**Crystals with the rutile structure, with calculated density, lattice parameter c and mean nearest-neighbour distance**

This table gives the density, lattice parameter c and mean nearest-neighbour distance of 7 crystals with the rutile structure. The values come from PET-OMAD-S+D3(BJ) calculations run in UPET. The mean atomic mass is not a result of the calculations. It follows from the formula.

\begin{tabular}{lrrrr}
\hline
crystal & mean atomic mass (u) & density (g/cm³) & c (Å) & mean nearest-neighbour distance (Å) \\
\hline
SnSe2 & 92.2 & 5.803 & 3.9794 & 2.642 \\
HfO2 & 70.2 & 9.533 & 3.1943 & 2.066 \\
SnS2 & 60.9 & 4.498 & 3.7733 & 2.497 \\
SnO2 & 50.2 & 6.944 & 3.2034 & 2.054 \\
GeO2 & 34.9 & 6.228 & 2.8774 & 1.879 \\
MgF2 & 20.8 & 3.194 & 3.0470 & 1.976 \\
SiO2 & 20.0 & 4.286 & 2.6724 & 1.761 \\
\hline
\end{tabular}

The lattice parameter c and the mean nearest-neighbour distance tend to rise together. Where the lattice parameter c is larger, the mean nearest-neighbour distance is mostly larger too. SnO2 and HfO2 go against this tendency. SnO2 has the larger lattice parameter c of the two (3.2034 Å against 3.1943 Å). Yet its mean nearest-neighbour distance is smaller (2.054 Å against 2.066 Å). SnSe2 has the largest mean nearest-neighbour distance, with 2.642 Å. SiO2 has the smallest, with 1.761 Å. Consider the series SiO2 1.761 Å, GeO2 1.879 Å, SnO2 2.054 Å. One element moves down its group, and the mean nearest-neighbour distance rises at every step.